### Elemental crystals and their calculated longitudinal speed of sound, elastic constant C44 and Poisson's ratio

The longitudinal speed of sound, elastic constant C44 and Poisson's ratio given here for 7 elemental crystals were obtained by calculation, with rev-vdW-DF2 as the method and CP2K 2026.2 as the code.

```
crystal,longitudinal speed of sound (km/s),C44 (GPa),Poisson's ratio
Pd (fcc),4.6,72.78,0.3759
Cu (fcc),5.0,78.84,0.3431
Nb (bcc),5.0,13.83,0.4306
W (bcc),5.2,147.63,0.2872
Tc (fcc),6.7,175.23,0.2988
Mn (fcc),7.3,173.18,0.3081
C (diamond),17.9,559.00,0.0694
```

Across the table, crystals with a higher longitudinal speed of sound mostly have a higher elastic constant C44 as well, although the link is not strict. Not every pair fits the tendency. The longitudinal speed of sound of Nb (5.0 km/s) is higher than that of Pd (4.6 km/s), but the elastic constant C44 of Nb, 13.83 GPa, is lower than the 72.78 GPa found for Pd. The highest elastic constant C44 in this set belongs to C (559.00 GPa), and the lowest elastic constant C44 belongs to Nb (13.83 GPa).